**Results for crystals with the zinc-blende structure that contain tin: lattice parameters a**

The table lists the lattice parameters a of 6 crystals with the zinc-blende structure that contain tin, calculated with PBE in VASP. The column for mean atomic mass is taken from the formula of each crystal rather than calculated.

| crystal | a (Å) | mean atomic mass (u) |
|---|---|---|
| SnH | 5.132 | 59.86 |
| CoSn | 5.729 | 88.82 |
| MoSn | 6.166 | 107.33 |
| TaSn | 6.312 | 149.83 |
| SnSe | 6.780 | 98.84 |
| SnTe | 7.214 | 123.16 |

There is a general tendency for the mean atomic mass to be higher in crystals where the lattice parameter a is larger. SnSe and MoSn break the pattern. SnSe has the larger lattice parameter a, 6.780 Å to 6.166 Å, but its mean atomic mass is lower, 98.84 u to 107.33 u.